## Calculated effective hole mass, formation energy, density and volume per atom of crystals of space group P-3m1 that contain oxygen

For 8 crystals of space group P-3m1 that contain oxygen, the effective hole mass, formation energy, density and volume per atom were calculated with PBE using Quantum ESPRESSO 7.5, and the results are given in the following table.

| crystal | hole mass (mₑ) | formation energy (eV/atom) | density (g/cm³) | volume per atom (Å³) |
|---|---|---|---|---|
| Mg3SO2 | 0.5 | −2.0541 | 3.11 | 12.183 |
| ScAl3O6 | 0.8 | −3.0405 | 3.72 | 9.915 |
| RbAg3O2 | 0.8 | −0.3780 | 4.75 | 25.692 |
| CsAg3O2 | 0.8 | −0.4170 | 4.93 | 27.444 |
| Al2GaInO6 | 1.5 | −2.2735 | 5.28 | 10.510 |
| BaSr2Ti3O9 | 1.2 | −3.1244 | 5.34 | 12.445 |
| LuScAl2O6 | 1.1 | −3.2739 | 5.62 | 10.924 |
| BaSr2TiSn2O9 | 1.1 | −2.4483 | 6.05 | 13.569 |

The effective hole mass ranged from 0.5 mₑ for Mg3SO2 to 1.5 mₑ for Al2GaInO6. The table showed a tendency for the effective hole mass to be larger in crystals where the density was higher. One exception was BaSr2TiSn2O9, whose density of 6.05 g/cm³ was higher than the 5.28 g/cm³ of Al2GaInO6, while its effective hole mass, 1.1 mₑ, was smaller than that of Al2GaInO6, 1.5 mₑ.